This table covers 7 crystals of three elements. The columns give Debye temperature, elastic constant C12, Poisson's ratio and volume per atom, calculated with PBE in CP2K 2026.2.

| crystal | structure | elastic Debye temperature (K) | C12 (GPa) | Poisson's ratio | volume per atom (Å³) |
|---|---|---|---|---|---|
| VAlFe2 | Heusler | 661.43 | 125.24 | 0.24 | 11.6 |
| Al2NiRh | P4/mmm | 480.07 | 135.78 | 0.30 | 12.9 |
| LaScO3 | P-6m2 | 354.37 | 96.90 | 0.37 | 19.0 |
| NbCu3S4 | P-43m | 302.57 | 13.07 | 0.23 | 21.3 |
| LuNiBi | half-Heusler | 246.01 | 43.26 | 0.25 | 22.2 |
| TaSi3Ge4 | P-43m | 266.17 | 57.15 | 0.34 | 23.3 |
| Pb2SeS | R-3m | 213.41 | 25.81 | 0.25 | 28.5 |

A higher Debye temperature mostly goes with a higher elastic constant C12. Compare NbCu3S4 and LuNiBi. For NbCu3S4, the Debye temperature is 302.57 K, for LuNiBi it is 246.01 K. So the Debye temperature of NbCu3S4 is higher. But the elastic constant C12 of NbCu3S4, 13.07 GPa, is lower than that of LuNiBi, 43.26 GPa.